Calculations with r2SCAN in the unnamed plane-wave code supply the density and volume per atom of 11 crystals of space group R-3m, and the table collects the results. The mean atomic mass given in the table is not a result of the calculations but follows directly from the chemical formula.

| crystal | density (g/cm³) | mean atomic mass (u) | volume per atom (Å³) |
|---|---|---|---|
| C | 2.17 | 12 | 9.2 |
| NaTiO2 | 4.09 | 26 | 10.4 |
| NaNiO2 | 4.86 | 28 | 9.7 |
| Ca2SeO | 3.76 | 44 | 19.4 |
| Sr2SeO | 4.81 | 68 | 23.3 |
| NaI | 3.67 | 75 | 33.9 |
| Ba2SeO | 5.47 | 92 | 28.0 |
| Rh | 12.43 | 103 | 13.8 |
| GePbSe2 | 7.06 | 109 | 25.7 |
| LaCuTe2 | 6.49 | 114 | 29.3 |
| Hg | 12.66 | 201 | 26.3 |

The table suggests that the density follows the mean atomic mass in the same direction, so that a higher mean atomic mass generally goes along with a higher density. NaI and NaNiO2 run against this tendency. NaI has the higher mean atomic mass (75 u against 28 u), while its density of 3.67 g/cm³ is lower than the 4.86 g/cm³ of NaNiO2.

The heavier atoms of NaI would on their own raise its density, yet NaI is still less dense than NaNiO2. This follows entirely from the space its atoms occupy: the volume per atom is 33.9 Å³, while that of NaNiO2 is 9.7 Å³. As density equals the mean atomic mass divided by the volume per atom, the greater volume outweighs the greater mass. Hg stands out with a density of 12.66 g/cm³, the highest in the table, while the density of C, at 2.17 g/cm³, is the lowest. Going down a group for one element while keeping the rest fixed, as in Ca2SeO 3.76 g/cm³, Sr2SeO 4.81 g/cm³, Ba2SeO 5.47 g/cm³, the density increases steadily.